# Calculated band gap and electron affinity for sheets that contain tellurium

The table lists the band gap and electron affinity of 10 sheets that contain tellurium, calculated with PBE in CP2K. Before these calculations, all structures were relaxed with PBEsol.

| crystal | band gap (eV) | electron affinity (eV) |
|---|---|---|
| Al4Te2SeS | 1.682 | 4.0 |
| Sc6Te2Se3S4 | 1.228 | 4.9 |
| WTe2 | 1.218 | 3.3 |
| MoTe2 | 1.206 | 3.5 |
| Bi2Te2S | 1.024 | 3.7 |
| Bi6Te6SeS2 | 0.991 | 3.7 |
| Bi6Te6Se2S | 0.959 | 3.7 |
| Bi2Te2Se | 0.929 | 3.8 |
| CrGeTe3 | 0.278 | 4.5 |
| WGeTe3 | 0.148 | 4.1 |

The band gap ranges from 0.148 eV for WGeTe3 to 1.682 eV for Al4Te2SeS. No clear relation between band gap and electron affinity is apparent in this table. Sc6Te2Se3S4 and WTe2 have nearly the same band gap (1.228 eV and 1.218 eV), but their electron affinity differs clearly: 4.9 eV against 3.3 eV. Separating the 5 crystals that contain sulfur from the others gives mean band gap values of 1.177 eV and 0.756 eV, respectively.